Maximum atomic spin moment and formation energy computed for crystals that contain copper

Below are maximum atomic spin moment and formation energy of 11 crystals that contain copper. All values were calculated with PBE using SIESTA 5.4.2.

```
crystal,structure,max. spin moment of an atom (μB),formation energy (eV/atom)
Sc2CuPbO6,P-6m2,0.0,-2.0355
BaCu2GeO4,P-3m1,0.0,-1.0177
ZnCuO2,P3m1,0.1,-0.9301
La2CuRuSb4,P-4m2,0.2,-0.5894
NiCu2Pt,P3m1,0.5,0.0114
Al3Co2Cu,C2/m,0.6,-0.2082
VCu2Sn,Ama2,0.7,0.0850
CoCu2,I4/mmm,1.7,0.1280
CoNiCu2,P3m1,1.7,0.0574
Co3Ni2Cu2,I4mm,1.7,0.0383
CoNiCuPt,Pmmm,1.9,0.0115
```

Averaged over the 5 crystals that contain cobalt, the maximum atomic spin moment is 1.5 μB. The remaining entries average 0.2 μB. Where the maximum atomic spin moment is larger, the formation energy is usually higher too. The trend breaks for CoNiCuPt and VCu2Sn. Although the maximum atomic spin moment of CoNiCuPt is larger, at 1.9 μB against 0.7 μB, its formation energy of 0.0115 eV/atom is lower than the 0.0850 eV/atom of VCu2Sn.